## A look at maximum gap near the Fermi level, substitution energy and change in volume per atom in point defects in crystals that contain silicon

For 7 point defects in crystals that contain silicon, we calculated the maximum gap near the Fermi level, substitution energy and change in volume per atom with r2SCAN, using the unnamed code, and gathered the results in the table.

| crystal | crystal structure | defect | max. gap near the Fermi level (eV) | substitution energy (eV) | change in volume (%) |
|---|---|---|---|---|---|
| Si | diamond | Mo-doped, cell of 54 atoms | 0.7 | 2.9 | 0.589 |
| ZnSiP2 | I-42d | Ge-doped, cell of 32 atoms | 1.6 | 0.5 | 0.631 |
| Mg2Si | antifluorite | Sn-doped, cell of 48 atoms | 0.4 | 0.0 | 1.286 |
| SiC | zinc blende | Cd-doped, cell of 54 atoms | 0.8 | 6.0 | 1.851 |
| Zn2SiO4 | I-42d | In-doped, cell of 42 atoms | 2.9 | 1.8 | 2.389 |
| MgSiO3 | R-3 | In-doped, cell of 40 atoms | 5.6 | 6.9 | 4.201 |
| SiO2 | C2/c | Yb-doped, cell of 36 atoms | 5.3 | 3.4 | 7.428 |

Yb-doped SiO2 has the largest change in volume per atom in the table, at 7.428 %, and Mo-doped Si the smallest, at 0.589 %. Look down the table and a trend appears: crystals whose maximum gap near the Fermi level is larger usually have a change in volume per atom that is larger. Compare Mo-doped Si with Sn-doped Mg2Si. Mo-doped Si has a larger maximum gap near the Fermi level, 0.7 eV against 0.4 eV, and still its change in volume per atom, at 0.589 %, is smaller than that of Sn-doped Mg2Si, at 1.286 %. Among the 3 crystals that contain oxygen, the mean change in volume per atom is 4.673 %. The remaining crystals average 1.089 %.

The defects here are neutral, and their energies refer to atoms exchanged with the pure elements.